Calculated density of states near the Fermi level, change in volume per atom, distance to the site's neighbours and maximum atomic spin moment for point defects in crystals that contain nickel

For 11 point defects in crystals that contain nickel, density of states near the Fermi level, change in volume per atom, distance to the site's neighbours and maximum atomic spin moment were calculated with PBEsol in VASP and are given in the table.

| crystal | crystal structure | defect | DOS within 0.4 eV of the Fermi level (states/eV per atom) | change in volume (%) | mean distance to neighbours (Å) | max. spin moment of an atom (μB) |
|---|---|---|---|---|---|---|
| MnFe2Ni9 | Cmmm | 5.56% Ag | 0.83 | 2.600 | 2.5562 | 3.304 |
| Fe2Ni3Pt3 | Pmm2 | 16.7% Pd | 0.93 | -0.312 | 2.6359 | 3.040 |
| Fe2Ni5Pt | Cmmm | 12.5% Ru | 0.99 | 0.858 | 2.5427 | 2.979 |
| Fe2Co3Ni3 | P-4m2 | 8.33% Li | 0.90 | 0.177 | 2.4795 | 2.683 |
| FeNi | P4/mmm | 25% Cu | 0.82 | 1.338 | 2.4893 | 2.549 |
| NiS | NiAs type | 8.33% Cr | 0.72 | 0.807 | 2.4276 | 2.434 |
| Fe2CoNi | Pmmm | 25% Ru | 1.27 | 0.041 | 2.4967 | 2.149 |
| NiPd | R-3m | 25% Co | 1.40 | 0.108 | 2.6202 | 1.962 |
| Co3Ni4Cu | P3m1 | 25% Pd | 1.13 | 6.241 | 2.5770 | 1.775 |
| Ni2Pt | P-3m1 | 5.56% Al | 1.35 | 0.479 | 2.5844 | 0.724 |
| Al3CoNiCu | Amm2 | Fe-doped, cell of 24 atoms | 0.47 | -0.237 | 2.4711 | 0.285 |

In most pairs of crystals, the one with the larger distance to the site's neighbours also had the higher density of states near the Fermi level. The comparison of Fe2Ni3Pt3 with 16.7% Pd with Fe2CoNi with 25% Ru ran the other way. With 2.6359 Å against 2.4967 Å, Fe2Ni3Pt3 with 16.7% Pd had the larger distance to the site's neighbours, yet its density of states near the Fermi level of 0.93 states/eV per atom was lower than the 1.27 states/eV per atom of Fe2CoNi with 25% Ru. A similar distance to the site's neighbours (2.4893 Å for FeNi with 25% Cu, 2.4967 Å for Fe2CoNi with 25% Ru) did not mean a similar density of states near the Fermi level, which came out as 0.82 states/eV per atom and 1.27 states/eV per atom. In density of states near the Fermi level, the table spanned 0.47 states/eV per atom (Fe-doped Al3CoNiCu) to 1.40 states/eV per atom (NiPd with 25% Co).